The following table summarizes calculated band gaps for 14 crystals of space group Pnma that contain oxygen. The calculations employed HSE06@PBE as implemented in GPAW. All calculations were performed on structures previously relaxed at the PBEsol level. Unlike the other columns, the mean atomic mass is determined by the formula alone and not by the calculations.

\begin{tabular}{lrr}
\hline
crystal & mean atomic mass (u) & band gap (eV) \\
\hline
SnPbO3 & 74.78 & 2.66 \\
PbZrO3 & 69.28 & 3.80 \\
SrHfO3 & 62.82 & 6.10 \\
In2SnO5 & 53.54 & 2.45 \\
SnSeO4 & 43.61 & 4.06 \\
ZrGeO3 & 42.37 & 3.32 \\
K2SnO3 & 40.82 & 3.94 \\
BaCO3 & 39.47 & 6.42 \\
LiNbO3 & 29.57 & 4.47 \\
SrCO3 & 29.53 & 6.52 \\
Al2SiO5 & 20.26 & 6.98 \\
CaCO3 & 20.02 & 6.27 \\
Li3PO4 & 14.47 & 7.76 \\
Li2HClO & 13.27 & 6.97 \\
\hline
\end{tabular}

The mean atomic mass generally runs counter to the band gap, being lower in crystals whose band gap is larger. One departure from the trend concerns SrHfO3 and ZrGeO3: the band gap of SrHfO3 is larger (6.10 eV versus 3.32 eV), yet its mean atomic mass (62.82 u) is higher than that of ZrGeO3 (42.37 u). For CaCO3 6.27 eV, SrCO3 6.52 eV, BaCO3 6.42 eV, the band gap follows no single direction across the steps down the group.